## Calculated volume per atom, minimum optical phonon frequency and formation energy of crystals of space group R3m

The table below lists the volume per atom, minimum optical phonon frequency and formation energy of 10 crystals of space group R3m. All values were calculated with PBE+D3(BJ) using VASP.

| crystal | volume per atom (Å³) | min. optical phonon at Γ (cm⁻¹) | formation energy (eV/atom) |
|---|---|---|---|
| GaBiTe2Se | 28.16 | 28.3 | -0.242 |
| SnPbAs2 | 33.72 | 29.7 | 0.093 |
| ZnSnTe2 | 32.00 | 30.5 | -0.199 |
| ZnCdAsI | 30.61 | 35.0 | -0.242 |
| Bi2Te2S | 30.54 | 41.9 | -0.283 |
| BiSbSe3 | 27.17 | 48.8 | -0.334 |
| Sb2TeSe2 | 27.88 | 51.1 | -0.234 |
| BaSiN2 | 15.72 | 119.2 | -0.282 |
| MoTeSe | 21.75 | 138.4 | -0.453 |
| WS2 | 17.36 | 295.8 | -0.947 |

If we compare the volume per atom with the minimum optical phonon frequency, we see a general tendency for a larger volume per atom to come with a lower minimum optical phonon frequency. ZnSnTe2 and GaBiTe2Se are one example that goes against this tendency. ZnSnTe2 has the larger volume per atom (32.00 Å³ against 28.16 Å³), but its minimum optical phonon frequency is higher: 30.5 cm⁻¹ against 28.3 cm⁻¹. The minimum optical phonon frequency of WS2, 295.8 cm⁻¹, is the highest in the table, while that of GaBiTe2Se, 28.3 cm⁻¹, is the lowest.